The mean nearest-neighbour distance, minimum optical phonon frequency and phonon-limited electron mobility at 300 K shown here for 7 crystals that contain nitrogen were obtained by calculation, with PBEsol as the method and Quantum ESPRESSO as the program. For the mobility, the bands were fitted to HSE06 in VASP, and the electron–phonon couplings come from a GGA in Quantum ESPRESSO.

| crystal | structure | mean nearest-neighbour distance (Å) | min. optical phonon at Γ (cm⁻¹) | electron mobility at 300 K (cm²/(V s)) |
|---|---|---|---|---|
| CaMg2N2 | P-3m1 | 2.208 | 185.14 | 324.72 |
| YScAl2N4 | R3m | 2.162 | 130.87 | 311.24 |
| Sc2AlN3 | P-3m1 | 2.153 | 186.28 | 582.02 |
| ScAl2GaN4 | R-3m | 2.082 | 126.80 | 203.20 |
| AlGa2N3 | P3m1 | 1.918 | 121.44 | 1324.92 |
| MgGeN2 | P3m1 | 1.876 | 154.95 | 582.95 |
| B3P2N | Imm2 | 1.714 | 286.55 | 583.13 |

Knowing the phonon-limited electron mobility at 300 K of a crystal in this table tells us little about its minimum optical phonon frequency.